### Crystals of three elements: density and volume per atom

Below are the density and volume per atom of 8 crystals of three elements, as calculated using PET-OMat-S+D3(BJ) in UPET.

```
crystal           density (g/cm³)  volume per atom (Å³)
ZrSn2S6 (C2/m)               4.28                  22.4
Hg2GeO4 (Fddd)               8.51                  15.0
Ga2SeS (Imm2)                4.52                  23.0
ZrHfS4 (P-1)                 5.08                  21.7
GeSn3O8 (Pmmm)               6.56                  11.7
In2Ge2O7 (C2/m)              5.54                  13.3
KAgBr2 (P4/mmm)              4.44                  28.7
Yb2Ti2O7 (Fd-3m)             7.36                  11.4
```

Hg2GeO4 shows the highest density in the table, at 8.51 g/cm³, whilst ZrSn2S6 shows the lowest, at 4.28 g/cm³. Broadly, density and volume per atom move in opposite directions: where the density is higher, the volume per atom is usually smaller. Hg2GeO4 and GeSn3O8 are an exception: the density of Hg2GeO4 is higher (8.51 g/cm³ against 6.56 g/cm³), but its volume per atom of 15.0 Å³ is larger than that of GeSn3O8 (11.7 Å³). Hg2GeO4 takes up more volume per atom than GeSn3O8 yet has the higher density. This is due to its heavier atoms, averaging 76.83 u as opposed to 46.40 u. Splitting the table, the 4 crystals that contain oxygen give a mean density of 6.99 g/cm³ and the others 4.58 g/cm³.